Here we have calculated the change in volume per atom and distance to the site's neighbours for 11 point defects in crystals that contain phosphorus, using r2SCAN as the method and the unnamed code as the program, and collected the results in a table.

| crystal | crystal structure | defect | change in volume (%) | mean distance to neighbours (Å) |
|---|---|---|---|---|
| MoP | WC type | La-doped, cell of 36 atoms | 4.0 | 2.670 |
| Ta2AsP | Imm2 | 25% Hf | 3.4 | 2.620 |
| GaP | zinc blende | 12.5% Se | 3.3 | 2.546 |
| Al4As3P | P-43m | 8.33% Sn | 1.8 | 2.600 |
| In4PN3 | P-43m | Si-doped, cell of 32 atoms | 0.7 | 2.457 |
| GaInP2 | Cm | As-doped, cell of 36 atoms | 0.7 | 2.452 |
| AlInP2 | R3m | Sn-doped, cell of 52 atoms | 0.2 | 2.532 |
| In5As2P3 | Cm | 16.7% Si | -0.2 | 2.567 |
| MgPt5P | P4/mmm | C-doped, cell of 28 atoms | -0.6 | 2.440 |
| GaAlP2 | R3m | 25% Si | -1.3 | 2.314 |
| Nb4As3P | C2 | C-doped, cell of 32 atoms | -2.1 | 2.398 |

The distance to the site's neighbours and the change in volume per atom generally go up together here: where the distance to the site's neighbours is larger, the change in volume per atom is usually larger too. An exception can be found in In5As2P3 with 16.7% Si and Si-doped In4PN3. With 2.567 Å, In5As2P3 with 16.7% Si has a larger distance to the site's neighbours than Si-doped In4PN3 with 2.457 Å, yet its change in volume per atom (-0.2 %) is smaller than the change in volume per atom of Si-doped In4PN3 (0.7 %). Two crystals can be alike in one property and quite different in another. GaP with 12.5% Se and Sn-doped AlInP2 have nearly the same distance to the site's neighbours, 2.546 Å and 2.532 Å, but their change in volume per atom differs clearly, at 3.3 % and 0.2 %. Among the crystals listed, 3 contain gallium. Their distance to the site's neighbours averages 2.437 Å, compared with 2.535 Å for the others. Reading down the column, we find that the distance to the site's neighbours is largest for La-doped MoP, at 2.670 Å, and smallest for GaAlP2 with 25% Si, at 2.314 Å.